### Calculated minimum direct gap, ionisation energy and electron affinity for films with (010) faces

The table lists minimum direct gap, ionisation energy and electron affinity for 18 films with (010) faces. All values were calculated with PBE0@PBE in GPAW 26.7.0. The geometries are PBE-relaxed.

| crystal | crystal structure | film | minimum direct gap (eV) | ionisation energy (eV) | electron affinity (eV) |
|---|---|---|---|---|---|
| ZrHfO4(010) | P2_1/m | 7.2 Å | 6.239 | 7.556 | 1.37 |
| YNbO4(010) | C2/c | 16.6 Å | 6.175 | 8.745 | 2.63 |
| SiCO4(010) | Cc | 11.7 Å | 6.025 | 10.146 | 4.12 |
| Ta2O5(010) | Pmmn | 6.6 Å | 5.381 | 7.239 | 2.83 |
| Sr2HfO4(010) | Pbam | 5.2 Å | 4.943 | 5.688 | 1.04 |
| TaNbO5(010) | Cm | 9.6 Å | 4.880 | 7.805 | 3.01 |
| SiGeO4(010) | Cmmm | 12.4 Å | 4.822 | 9.578 | 4.76 |
| Mg2ZnO3(010) | Immm | 6.4 Å | 4.738 | 6.825 | 2.09 |
| HfSnO4(010) | P2_1/m | 5.2 Å | 3.940 | 7.788 | 3.92 |
| GeSnO4(010) | P2_1/c | 9.4 Å | 3.777 | 9.788 | 6.01 |
| AlGaInP3(010) | Cm | 4.0 Å | 3.588 | 6.522 | 2.99 |
| Zn2SeS(010) | Pmc2_1 | 13.7 Å | 3.381 | 6.805 | 3.42 |
| AlGa2P3(010) | Imm2 | 11.7 Å | 3.187 | 6.301 | 3.76 |
| Na2Te(010) | Pnma | 4.8 Å | 3.118 | 4.705 | 1.59 |
| InAlN2(010) | Pmc2_1 | 5.8 Å | 3.062 | 6.342 | 3.53 |
| Ga3SbAsP(010) | Cm | 4.1 Å | 2.993 | 5.934 | 3.09 |
| ZnBe3O4(010) | Amm2 | 6.8 Å | 2.853 | 6.124 | 3.28 |
| AlGa2As3(010) | Imm2 | 18.3 Å | 2.366 | 5.808 | 3.53 |

The trend is positive. A higher ionisation energy usually comes with a larger minimum direct gap. Zn2SeS(010) and Sr2HfO4(010) form an exception. Zn2SeS(010) has a higher ionisation energy (6.805 eV against 5.688 eV). Its minimum direct gap is smaller all the same (3.381 eV against 4.943 eV). Split the table by whether the crystals contain oxygen. The 11 that do average 4.888 eV in minimum direct gap. The rest average 3.099 eV.